Table of crystals of space group P-43m with computed bulk modulus, minimum direct gap and Debye temperature

For 11 crystals of space group P-43m, we calculated bulk modulus, minimum direct gap and Debye temperature with r2SCAN as implemented in GPAW 26.7.0, and the results are collected below.

```
crystal	bulk modulus (GPa)	minimum direct gap (eV)	elastic Debye temperature (K)
Ga3InAs4	70.68	0.573	317
ZnCd3S4	65.25	1.723	247
Li3SbTe4	5.84	1.186	97
Si7Sn	86.34	0.411	525
ZnCd3Se4	55.02	1.171	203
ZnCd3Te4	42.63	1.291	177
Mg4Se3S	52.27	3.404	282
Zn4TeSe3	60.87	1.617	268
Al4SbAs3	70.13	1.126	372
Al4As3P	79.78	1.714	435
Zn4SeS3	76.47	2.439	341
```

If you compare crystals two at a time, the one with the higher bulk modulus mostly also has the higher Debye temperature. The tendency does not hold for ZnCd3S4 and Mg4Se3S. The bulk modulus is 65.25 GPa for ZnCd3S4 and 52.27 GPa for Mg4Se3S, while the Debye temperature is 247 K and 282 K respectively, so the Debye temperature of ZnCd3S4 is lower.

Here the bulk modulus decreases step by step as one element moves down its group: ZnCd3S4 65.25 GPa, ZnCd3Se4 55.02 GPa, ZnCd3Te4 42.63 GPa. The highest bulk modulus in the table belongs to Si7Sn (86.34 GPa), the lowest to Li3SbTe4 (5.84 GPa).